### Crystals of space group P4_2/mnm: density, volume per atom and minimum optical phonon frequency

For 14 crystals of space group P4_2/mnm, the density, volume per atom and minimum optical phonon frequency given here were computed with PBEsol, using Quantum ESPRESSO.

| crystal | density (g/cm³) | volume per atom (Å³) | min. optical phonon at Γ (cm⁻¹) |
|---|---|---|---|
| MgTa2O6 | 7.861 | 11.32 | 39.19 |
| CaTa2O6 | 7.347 | 12.51 | 49.33 |
| GeO2 | 6.165 | 9.39 | 148.00 |
| GaN | 5.833 | 11.92 | 75.92 |
| Li2PtF6 | 5.431 | 10.97 | 51.85 |
| InP | 4.530 | 26.72 | 17.97 |
| TiO2 | 4.274 | 10.34 | 79.37 |
| MgP2O6 | 4.178 | 8.05 | 123.02 |
| MgTe | 3.618 | 34.86 | 12.54 |
| MgSe | 3.142 | 27.29 | 23.91 |
| AlN | 3.118 | 10.91 | 141.27 |
| Li2TiF6 | 3.053 | 10.62 | 72.94 |
| MgO | 2.689 | 12.44 | 102.21 |
| MgS | 1.991 | 23.51 | 41.79 |

On the whole, the minimum optical phonon frequency runs against the volume per atom. Where the volume per atom is larger, the minimum optical phonon frequency is usually lower. Among the crystals that break the pattern are MgO and Li2PtF6, where a larger volume per atom for MgO (12.44 Å³ against 10.97 Å³) goes with a higher minimum optical phonon frequency (102.21 cm⁻¹ against 51.85 cm⁻¹).